For 10 crystals of space group Pm I ran PBEsol calculations in GPAW 26.7.0. The table shows the resulting net spin moment per atom and formation energy. The mean atomic mass isn't a calculated result. It follows directly from the formula.

\begin{tabular}{lrrr}
\hline
crystal & mean atomic mass (u) & net moment per atom (μB) & formation energy (eV/atom) \\
\hline
VMnS2O2 & 34 & 0.5 & -1.24 \\
Al3CoNiCu & 44 & 0.1 & -0.50 \\
Cd3CuSn2O8 & 55 & 0.1 & -1.25 \\
Fe3Ni5 & 58 & 1.3 & 0.00 \\
Fe3Co2Ni3 & 58 & 1.5 & 0.01 \\
Hf3Ti2CrN6 & 64 & 0.2 & -1.63 \\
Fe4CoPd & 65 & 2.1 & 0.06 \\
Fe3CoNi6Pt2 & 81 & 1.2 & -0.08 \\
Fe3Pd5 & 87 & 1.3 & -0.02 \\
Fe3Pt5 & 143 & 1.3 & -0.09 \\
\hline
\end{tabular}

I get a mean net spin moment per atom of 1.4 μB for the 6 crystals that contain iron and 0.2 μB for all others. As a rough trend, the entries with a higher formation energy also have a larger net spin moment per atom. It doesn't hold for every pair. For Al3CoNiCu I get a formation energy of -0.50 eV/atom and a net spin moment per atom of 0.1 μB, for Hf3Ti2CrN6 a formation energy of -1.63 eV/atom and a net spin moment per atom of 0.2 μB, so Al3CoNiCu has the higher formation energy but its net spin moment per atom is smaller. I should add that a calculation like this does not show whether all of these crystals can be made, and some exist only on paper.